Net spin moments per atom for crystals that contain lanthanum: calculated values

Here we have 9 crystals that contain lanthanum. Their net spin moments per atom were computed with RPBE, using SIESTA. Before these calculations, the crystal structures were relaxed with a different method, PBEsol. The formula alone gives the mean atomic mass, so that column does not depend on the calculations.

| crystal | structure | mean atomic mass (u) | net moment per atom (μB) |
|---|---|---|---|
| LaCoAuGe2 | I-4m2 | 108.01 | 0.291 |
| LaCoAgGe2 | I-4m2 | 90.19 | 0.273 |
| LaCoCuGe2 | I-4m2 | 81.33 | 0.218 |
| LaCoNiGe2 | I-4m2 | 80.36 | 0.278 |
| LaFe2BiO6 | R32 | 55.56 | 0.660 |
| La2AlRuO6 | R-3 | 50.19 | 0.092 |
| LaFeO3 | R-3c | 48.55 | 0.644 |
| La2TiCuO6 | Fm-3m | 48.52 | 0.000 |
| La2AlFeO6 | R-3 | 45.66 | 0.490 |

There is no obvious pattern linking the mean atomic mass to the net spin moment per atom in these results. Among the crystals that contain iron, 3 in number, the mean net spin moment per atom is 0.598 μB. For the other crystals it is 0.192 μB. Although LaFeO3 and La2TiCuO6 share nearly the same mean atomic mass, 48.55 u and 48.52 u, their net spin moments per atom of 0.644 μB and 0.000 μB are clearly different.